The table below gives the maximum atomic spin moment and gap between filled and empty levels for 9 aluminium vacancies in crystals that contain nitrogen. All numbers come from HSE06@PBE calculations run in GPAW. Before these calculations, all structures were relaxed with PBE.

```
crystal     crystal structure                                                                               defect  max. spin moment of an atom (μB)  gap between filled and empty levels (eV)
Al6GaBN8                P-42m                                           Al vacancy (site 3 of 3), cell of 31 atoms                              0.17                                     1.815
AlN                  wurtzite               Al vacancy, −1.5% biaxial strain in the (0001) plane, cell of 35 atoms                              0.22                                     0.895
Al3Ga2InN6                 Cm                                           Al vacancy (site 1 of 3), cell of 35 atoms                              0.23                                     0.453
Ga3AlN4                 P-43m                                                         Al vacancy, cell of 31 atoms                              0.23                                     0.917
Al2Ga3InN6                 Cm                                           Al vacancy (site 1 of 2), cell of 35 atoms                              0.23                                     0.432
Al2InN3                    Cm                                           Al vacancy (site 2 of 4), cell of 35 atoms                              0.23                                     0.458
GaAlN2                   P3m1                                                         Al vacancy, cell of 35 atoms                              0.24                                     0.579
AlGa2N3                  P3m1                                           Al vacancy (site 1 of 2), cell of 35 atoms                              0.25                                     0.578
AlBN2                      Cm  Al vacancy (5-fold site), −0.5% biaxial strain in the (001) plane, cell of 31 atoms                              0.27                                     1.587
```

The maximum atomic spin moment ranges from 0.17 μB for the Al vacancy in Al6GaBN8 to 0.27 μB for the Al vacancy in AlBN2. There is no obvious pattern linking the maximum atomic spin moment to the gap between filled and empty levels in these data.